Results for the band gaps of crystals that contain oxygen

Calculations with PBEsol in GPAW gave the band gaps for 18 crystals that contain oxygen, which are tabulated below. Structural relaxation had been performed beforehand with r2SCAN. The mean atomic mass was not a result of the calculations but followed from the chemical formula.

```
crystal,mean atomic mass (u),band gap (eV)
Hf2TiMoO8 (Pmm2),52,0.373
GePb2O6 (C222),65,0.813
Sc2NbPb4BiO12 (Pmm2),71,0.861
CrHO2 (Pnma),21,1.114
ZrWO5 (I4mm),51,1.163
GeSnO4 (Pnc2),43,1.171
SiGeP2O (P2_1),36,1.242
TaNbO5 (Immm),51,1.569
LiInO2 (I4_1/amd),38,1.876
Ga2GeO5 (C2/c),37,2.600
ZrTiO4 (P2_12_12),34,2.735
BaSrZr2O6 (Cmcm),50,3.346
Li2TaNbO6 (R3),38,3.363
Sr2Cl2O (Cmmm),52,3.379
La2Lu2Y2O9 (P3m1),63,3.519
BaGeO3 (P2_12_12_1),52,3.628
NaLaZr2O6 (I-42m),44,3.640
HfO2 (Pca2_1),70,4.168
```

We found no systematic connection between the band gap and the mean atomic mass here. The calculations placed HfO2 at the top of the range in band gap, with 4.168 eV, and Hf2TiMoO8 at the bottom, with 0.373 eV. It is known that band gaps from PBEsol tend to be smaller than measured band gaps.